# Calculated minimum direct gap, maximum zone-centre phonon frequency without LO shift and lattice parameter a for crystals of space group I-4 that contain sulfur

The table lists 11 crystals of space group I-4 that contain sulfur with their minimum direct gap, maximum zone-centre phonon frequency without LO shift and lattice parameter a, calculated with HSE06 in the unnamed plane-wave code. The mean atomic mass needs no calculation beyond the formula itself.

| crystal | minimum direct gap (eV) | max. phonon at Γ, no LO shift (cm⁻¹) | mean atomic mass (u) | a (Å) |
|---|---|---|---|---|
| In2AgAuS4 | 0.9 | 327.39 | 83 | 5.862 |
| ZnAg2SnS4 | 1.7 | 346.33 | 66 | 5.838 |
| In2CuAgS4 | 1.3 | 326.94 | 66 | 5.708 |
| LiAl2AgS4 | 4.1 | 442.31 | 37 | 5.659 |
| CdAgAuSiS4 | 1.7 | 504.25 | 72 | 5.575 |
| NaCdAgSiS4 | 2.9 | 525.02 | 50 | 5.526 |
| GaInCu2S4 | 1.7 | 343.22 | 55 | 5.456 |
| Cu2ZnSnS4 | 1.4 | 353.93 | 55 | 5.454 |
| LiAgB2S4 | 3.5 | 691.14 | 33 | 5.415 |
| AlGaCu2S4 | 2.6 | 437.79 | 44 | 5.354 |
| AlCu2BS4 | 3.0 | 638.98 | 37 | 5.167 |

A larger lattice parameter a tends to go with a higher mean atomic mass in this table. For LiAl2AgS4 and Cu2ZnSnS4, the lattice parameter a is 5.659 Å and 5.454 Å, and the mean atomic mass is 37 u and 55 u. Here the crystal with the larger lattice parameter a has the lower mean atomic mass, against the tendency. The largest lattice parameter a belongs to In2AgAuS4, at 5.862 Å. The smallest belongs to AlCu2BS4, at 5.167 Å. A mean lattice parameter a of 5.655 Å holds for the 7 crystals that contain silver, against 5.358 Å for the rest. Calculations of this kind do not show whether all of these crystals can be made. Some of them exist only on paper.